# Crystals of space group P-4m2 that contain tellurium: calculated band gap, density and volume per atom

Below are calculated values of the band gap, density and volume per atom for 14 crystals of space group P-4m2 that contain tellurium. The method is PBEsol, and the program is VASP. Unlike the other columns, the mean atomic mass comes from the formula alone. Band gaps calculated with PBEsol are usually smaller than measured ones.

```
crystal      band gap (eV)  density (g/cm³)  volume per atom (Å³)  mean atomic mass (u)
CuBiTe2                0.0              6.6                33.016                131.93
Ga3CuAs2Te2            0.0              5.7                24.724                 84.72
Zr2InBiTe2             0.0              8.6                24.421                126.91
Li2FeTe2               0.0              4.4                24.441                 64.98
HfSnTe4                0.0              7.3                30.482                134.60
Hg4TeS3                0.0              7.7                27.635                128.27
MgCoTe2                0.0              5.1                27.402                 84.61
Ga3CuP2Te2             0.3              5.3                23.255                 73.73
ZnCd2HgTe4             0.3              6.4                32.677                125.15
MgMnTe2                0.6              4.4                31.827                 83.61
LiGaTe2                0.7              4.8                28.972                 82.97
AlCuTe2                0.7              5.3                26.901                 86.43
ZnCdTe2                0.8              5.8                30.965                108.25
MgCd3Te4               1.0              5.3                34.005                108.99
```

Zr2InBiTe2 and ZnCd2HgTe4 are close in mean atomic mass (126.91 u, 125.15 u). They differ clearly in density (8.6 g/cm³, 6.4 g/cm³). Crystals with a higher mean atomic mass mostly have a higher density as well. There are exceptions. CuBiTe2 does not fit the pattern when set beside Zr2InBiTe2. Its mean atomic mass is higher (131.93 u against 126.91 u). Its density is lower (6.6 g/cm³ against 8.6 g/cm³). The atoms of CuBiTe2 occupy more space than those of Zr2InBiTe2, at 33.016 Å³ against 24.421 Å³ per atom. This outweighs their greater mass. So CuBiTe2 is the less dense crystal. The density averages 4.9 g/cm³ over the 3 crystals that contain magnesium. Over the rest it averages 6.2 g/cm³.